## Calculated band gaps for crystals that contain zinc

I ran PBEsol+D3(BJ) calculations in GPAW for 7 crystals that contain zinc, and the table collects the resulting band gaps. Before these calculations, I had relaxed the crystal structures with PBEsol. No calculation lies behind the mean atomic mass. The formula fixes it.

| crystal | structure | mean atomic mass (u) | band gap (eV) |
|---|---|---|---|
| ZnCd2Ge | F-43m | 91 | 0.000 |
| Cu2ZnSnSe4 | I-4 | 78 | 0.000 |
| MgZn4Se5 | R3m | 68 | 1.366 |
| ZnSnN2 | P-6m2 | 53 | 0.000 |
| ZnS | wurtzite | 49 | 2.145 |
| Mg2ZnCd3O6 | Cm | 46 | 0.629 |
| MgZnAlGa3O8 | R3m | 32 | 3.169 |

I see a general tendency for the mean atomic mass to be lower when the band gap is larger. It is a tendency, not a law. MgZn4Se5 and ZnSnN2 break the pattern. With 1.366 eV, MgZn4Se5 has the larger band gap (against 0.000 eV for ZnSnN2), while its mean atomic mass of 68 u is higher than the 53 u of ZnSnN2. On average, the band gap is 1.721 eV for the 3 crystals that contain magnesium and 0.536 eV for the rest.